The table lists the maximum gap near the Fermi level and maximum atomic spin moment of 12 point defects in crystals that contain oxygen, which I calculated with LDA in CP2K. All structures come from an earlier relaxation with r2SCAN.

| crystal | crystal structure | defect | max. gap near the Fermi level (eV) | max. spin moment of an atom (μB) |
|---|---|---|---|---|
| TiO2 | Pnma | 6.25% Sb | 2.4 | 0.21 |
| PbSb2S3O3 | Cm | Sn-doped, cell of 27 atoms | 1.2 | 0.40 |
| AlGa2InO6 | R3 | Pb-doped, cell of 40 atoms | 1.3 | 0.43 |
| GaInO3 | R3c | Ga vacancy, cell of 39 atoms | 1.5 | 0.53 |
| KLaTi2O6 | P4/mmm | 8.33% N | 0.8 | 0.75 |
| MgV2O6 | Amm2 | P-doped, cell of 36 atoms | 0.6 | 0.80 |
| MgZrTiO5 | Amm2 | 10% N | 1.6 | 0.80 |
| ZnCO3 | R-3c | C vacancy, cell of 39 atoms | 2.2 | 1.17 |
| CaO | rock salt | Ge-doped, cell of 54 atoms | 1.4 | 1.33 |
| CrGaO3 | R3c | 12.5% Ge | 1.3 | 3.19 |
| Na4FeO4 | P-1 | 6.25% Mg | 0.3 | 3.89 |
| MnH4Cl2O2 | C2/m | Cu interstitial, cell of 37 atoms | 1.8 | 4.61 |

The maximum atomic spin moment ranges from 0.21 μB for TiO2 with 6.25% Sb to 4.61 μB for the Cu interstitial in MnH4Cl2O2. There is no clear pattern connecting the maximum atomic spin moment with the maximum gap near the Fermi level in these data.